Crystals with the half-Heusler structure: density and band gap

This table contains 7 crystals with the half-Heusler structure and their density and band gap, each calculated with PBEsol in Quantum ESPRESSO.

| crystal | density (g/cm³) | band gap (eV) |
|---|---|---|
| MgCuN | 5.1 | 0.00 |
| HfFeSe | 11.0 | 0.00 |
| AlCuRu | 7.2 | 0.00 |
| LiAgS | 4.8 | 0.44 |
| VCoGe | 7.5 | 0.68 |
| LiZnP | 3.8 | 1.14 |
| KLiS | 1.7 | 2.79 |

- As a rule, though with exceptions, the crystals with a higher density have a smaller band gap.
- The tendency does not hold for VCoGe and MgCuN. Although VCoGe has the higher density, 7.5 g/cm³ compared with 5.1 g/cm³, its band gap of 0.68 eV is larger than the 0.00 eV of MgCuN.
- Averaged over the 3 crystals that contain lithium, the density is 3.4 g/cm³, against 7.7 g/cm³ for the rest.
- Of the crystals listed, HfFeSe has the highest density (11.0 g/cm³) and KLiS the lowest density (1.7 g/cm³).